### The band gaps of crystals that contain bismuth

Calculated with optB88-vdW in VASP 6.6.1, the band gaps of 16 crystals that contain bismuth are set out below. Before these calculations, the crystal structures were relaxed with PBE. The mean atomic mass is not a calculated result but follows from the formula.

```
crystal,mean atomic mass (u),band gap (eV)
TaBiO4 (Cmmm),75.7,1.85
TiAl2BiO6 (R3),40.7,0.00
InBi (P4/nmm),161.9,0.00
RbBiS2 (R-3m),89.6,1.33
Sc2RuBiO6 (R3),49.6,0.00
RuBiO3 (R3c),71.6,0.00
TaPb2BiO6 (Fm-3m),90.0,0.76
TiRu2BiO6 (R3),55.5,0.00
CsZr2BiO6 (P4/mmm),62.0,1.95
RbBiO2 (R-3m),81.6,0.89
TaBiO4 (Pbcn),75.7,2.97
BiVO4 (Pbcn),54.0,2.45
In7Au4Bi (Amm2),150.0,0.00
RbZr2BiO6 (P4/mmm),57.3,1.96
Ba2TaBiO6 (Fm-3m),76.1,2.74
LuPtBi (half-Heusler),193.0,0.00
```

Taking the 4 crystals that contain tantalum separately gives a mean band gap of 2.08 eV, while the remaining crystals average 0.71 eV. Within this set of crystals, the band gap cannot be read off from the mean atomic mass.